## Maximum zone-centre phonon frequency without LO shift and elastic constant C13 calculated for crystals of space group P4/mmm that contain palladium

Here the maximum zone-centre phonon frequency without LO shift and elastic constant C13 of 8 crystals of space group P4/mmm that contain palladium are shown. Each value was calculated in UPET 0.3.1, with PET-OMat-S as the method.

```
crystal,"max. phonon at Γ, no LO shift (cm⁻¹)",C13 (GPa)
La2ZnPd,111.83,44
In4NiPd,171.30,56
Mn2Pd5Pt,208.31,128
Mn2PdPt,231.21,119
Co2NiPd,235.61,132
FeCo2Pd,245.83,134
Ni3Pd,269.67,166
Mn2CoPd,273.81,125
```

The lowest elastic constant C13 in this set, 44 GPa, belongs to La2ZnPd, and the highest elastic constant C13, 166 GPa, belongs to Ni3Pd. It can be seen that maximum zone-centre phonon frequency without LO shift and elastic constant C13 mostly rise together: the crystals with a higher maximum zone-centre phonon frequency without LO shift usually have a higher elastic constant C13. Not all crystals follow the trend, as Mn2CoPd and Co2NiPd show. The maximum zone-centre phonon frequency without LO shift is higher for Mn2CoPd (273.81 cm⁻¹ versus 235.61 cm⁻¹), but the elastic constant C13 of Mn2CoPd, 125 GPa, is lower than that of Co2NiPd, 132 GPa.